For 7 crystals of space group P-3m1 that contain oxygen, I calculated the band gap, formation energy and effective electron mass with PBE in VASP 6.6.1, and the results are in the table below. Unlike the other columns, the mean atomic mass is simply worked out from the formula.

```
crystal     mean atomic mass (u)  band gap (eV)  formation energy (eV/atom)  electron mass (mₑ)
CsScMo2O8                     41            3.6                       -2.48                1.18
Sr3Nb2CdO9                    47            3.0                       -2.66                0.89
Ba3Zr2SnO9                    57            3.9                       -2.97                0.85
La3AlGa2O9                    48            3.4                       -2.85                0.63
ScAlCu2O4                     33            1.8                       -2.16                0.58
La2YScO6                      51            2.0                       -3.16                0.53
MgNb2Pb3O9                    65            2.6                       -2.12                0.31
```

Broadly speaking, a crystal with a larger band gap also has a larger effective electron mass, but the pattern is not strict. MgNb2Pb3O9 doesn't follow this. Its band gap is larger than that of ScAlCu2O4 (2.6 eV against 1.8 eV), yet its effective electron mass, 0.31 mₑ, is smaller than the 0.58 mₑ of ScAlCu2O4. The largest band gap belongs to Ba3Zr2SnO9 (3.9 eV), while ScAlCu2O4 has the smallest (1.8 eV).